### Work function and density of states near the Fermi level of films that contain hafnium

For 8 films that contain hafnium we compute the work function and density of states near the Fermi level with PBEsol, using CP2K, and collect the results in the table below. We take the crystal structures from relaxations carried out beforehand with PBE.

```
crystal        crystal structure                     film  work function (eV)  DOS within 0.2 eV of the Fermi level (states/eV per atom)
HfAl(11-20)              WC type                    6.1 Å                3.34                                                       0.51
Hf2CN(100)                  C2/m                    4.9 Å                3.52                                                       0.45
Hf4C3N(11-20)               R-3m                    8.2 Å                3.68                                                       0.29
HfVN2(11-20)               P-6m2                    5.9 Å                3.76                                                       0.72
HfTiSi4(110)                F222                    4.3 Å                3.76                                                       0.50
ZrHfSi2(100)                   –  11 Å, Zr at the surface                3.79                                                       0.52
ScHfRu2(110)              P4/mmm                    9.1 Å                4.37                                                       0.92
HfMoP2(010)                 Imm2                    8.6 Å                4.66                                                       0.54
```

ScHfRu2(110) shows the highest density of states near the Fermi level in the table (0.92 states/eV per atom), while Hf4C3N(11-20) shows the lowest (0.29 states/eV per atom). The density of states near the Fermi level and the work function largely move together: where the density of states near the Fermi level is higher, the work function is usually larger too. One exception concerns HfAl(11-20) and Hf4C3N(11-20): HfAl(11-20) has the higher density of states near the Fermi level, 0.51 states/eV per atom compared with 0.29 states/eV per atom, but its work function, 3.34 eV, is smaller than the 3.68 eV of Hf4C3N(11-20).